Calculated values, PET-OMat-S in UPET 0.3.1: surface energy and mean nearest-neighbour distance for 15 films that contain lithium, one row per crystal.

| crystal | crystal structure | film | surface energy (J/m²) | mean nearest-neighbour distance (Å) |
|---|---|---|---|---|
| Li2CO3(001) | C2/c | 11.5 Å | 0.167 | 1.4931 |
| LiAgSe(100) | P2_1 | 8.2 Å | 0.252 | 2.5269 |
| LiCl(110) | rock salt | 10.7 Å | 0.299 | 2.4155 |
| LiPb(110) | CsCl type | 22.7 Å | 0.415 | 3.0748 |
| Li2S(11-20) | P6_3/mmc | 7.8 Å | 0.432 | 2.3056 |
| Li3PS4(100) | I-42m | 14.0 Å | 0.444 | 2.1773 |
| Li3Ag(110) | Fm-3m | 6.8 Å | 0.564 | 2.7099 |
| LiBeAs(100) | P4/nmm | 7.5 Å | 0.595 | 2.3488 |
| Li3In2(10-11) | R-3m | 11.7 Å | 0.652 | 2.8579 |
| LiAl(110) | Fd-3m | 8.9 Å | 0.718 | 2.7048 |
| LiMgHgPd(110) | F-43m | 4.6 Å | 0.724 | 2.7321 |
| LiTaO3(11-20) | R-3 | 10.5 Å | 0.915 | 1.9184 |
| LiPd(11-20) | WC type | 5.5 Å | 1.123 | 2.6157 |
| LiNiO2(100) | C2/m | 9.5 Å | 1.200 | 1.9169 |
| LiZrTa(10-10) | P6_3/mmc | 4.1 Å | 1.317 | 2.8606 |

I find no clear relation between the mean nearest-neighbour distance and the surface energy in this table. I get the smallest mean nearest-neighbour distance for Li2CO3(001) (1.4931 Å) and the largest mean nearest-neighbour distance for LiPb(110) (3.0748 Å).